**Films with (11-20) faces: calculated maximum atomic spin moment, surface energy and mean nearest-neighbour distance**

Calculated values of the maximum atomic spin moment, surface energy and mean nearest-neighbour distance are reported here for 6 films with (11-20) faces. All calculations were carried out in the unnamed plane-wave code at the LDA level.

| crystal | crystal structure | film | max. spin moment of an atom (μB) | surface energy (J/m²) | mean nearest-neighbour distance (Å) |
|---|---|---|---|---|---|
| Fe3CoNiPt(11-20) | P3m1 | 7.9 Å | 2.7 | 2.62 | 2.351 |
| CaMn2AsP(11-20) | P3m1 | 7.5 Å | 2.5 | 1.43 | 2.344 |
| NaFeO2(11-20) | R-3m | 5.7 Å | 2.4 | 1.42 | 1.947 |
| CoPt(11-20) | R-3m | 8.0 Å | 2.0 | 2.62 | 2.479 |
| CdNiO2(11-20) | P3m1 | 9.8 Å | 1.4 | 0.63 | 1.917 |
| TiAlO3(11-20) | R3c | 4.9 Å | 0.7 | 1.67 | 1.828 |

The largest maximum atomic spin moment in the table is found for Fe3CoNiPt(11-20) (2.7 μB), the smallest for TiAlO3(11-20) (0.7 μB). Crystals with a larger maximum atomic spin moment tend to have a larger mean nearest-neighbour distance as well.

An exception is found in CaMn2AsP(11-20) and CoPt(11-20): the maximum atomic spin moment of CaMn2AsP(11-20) is larger (2.5 μB against 2.0 μB), yet its mean nearest-neighbour distance is smaller (2.344 Å against 2.479 Å). A mean maximum atomic spin moment of 1.5 μB is found for the 3 crystals that contain oxygen, compared with 2.4 μB for the rest.